## Crystals that contain bismuth: calculated density, volume per atom and band gap

The density, volume per atom and band gap of 15 crystals that contain bismuth were obtained from r2SCAN+D3(BJ) calculations performed with VASP and are collected in the table. It should be kept in mind that the synthesis of all these crystals is not demonstrated by such calculations, and some are known only on paper.

```
crystal          structure  density (g/cm³)  volume per atom (Å³)  band gap (eV)
Bi2O3                Fd-3m             8.85                  17.5            3.0
Na2Bi2SO3             Imm2             5.75                  19.7            1.9
SrBiS2F             P4/nmm             5.59                  22.6            1.0
Bi5SbS9                 Cm             6.23                  25.9            0.9
CuBiSeCl2             Cmcm             6.20                  22.6            0.9
Sc2BiSbTe6              Pm             6.23                  31.6            0.8
Bi4TeSe5                Cm             7.50                  30.1            0.5
Bi3SbSe4S2              Cm             6.80                  27.5            0.5
BiSb3Te6                Pm             6.60                  33.7            0.5
Bi4Sb4TeSe5S6           Pm             6.26                  27.0            0.4
GaBi5Te5Se4           P3m1             7.41                  30.9            0.3
Bi3Sb3Se4S2           P3m1             6.78                  28.0            0.0
NaBi2          cubic Laves             7.26                  33.6            0.0
ZnHgBiI               P3m1             7.07                  35.3            0.0
Y2Bi2PCl              P3m1             6.34                  28.9            0.0
```

Where the band gap is larger, the volume per atom is mostly smaller. Not every pair fits. For BiSb3Te6 the band gap is 0.5 eV and the volume per atom is 33.7 Å³. For Bi3Sb3Se4S2 they are 0.0 eV and 28.0 Å³. The volume per atom of BiSb3Te6 is larger, although its band gap is larger. For Sc2BiSbTe6 relative to Bi4Sb4TeSe5S6, too, the tendency is not observed. With 0.8 eV against 0.4 eV, the band gap of Sc2BiSbTe6 is larger, whereas its volume per atom of 31.6 Å³ is larger than the value of 27.0 Å³ found for Bi4Sb4TeSe5S6.